Distance to the site's neighbours and change in volume per atom for point defects in crystals that contain phosphorus

MACE calculations with MACE-MPA-0 give the distance to the site's neighbours and change in volume per atom listed here for 10 point defects in crystals that contain phosphorus.

```
crystal     crystal structure                                             defect  mean distance to neighbours (Å)  change in volume (%)
NbP                    I4_1md                         Ti-doped, cell of 36 atoms                            2.498                 -0.14
AlInP2                   P3m1                                             25% Pb                            2.651                  1.59
Al5Ga3P8                 P3m1                          O-doped, cell of 32 atoms                            2.432                 -1.46
Ga2PN                    P3m1    11.1% S, −2% biaxial strain in the (0001) plane                            2.419                  1.12
NaLiAsPN4                 I-4                          C-doped, cell of 32 atoms                            1.798                  1.94
CuPN2                   I-42d                         Ni-doped, cell of 32 atoms                            1.904                  0.92
In3As2P                 I-4m2  6.67% Pb, −1.5% biaxial strain in the (001) plane                            2.756                  1.03
InP               zinc blende                         Pd-doped, cell of 32 atoms                            2.396                 -2.12
AlIn4As2P3                R3m                         Se-doped, cell of 30 atoms                            2.769                  0.79
Lu4Sb3P                 Pm-3m                         Ca-doped, cell of 32 atoms                            3.026                  1.00
```

The largest change in volume per atom belongs to C-doped NaLiAsPN4 (1.94 %), the smallest to Pd-doped InP (-2.12 %). The change in volume per atom does not follow the distance to the site's neighbours in any clear way here.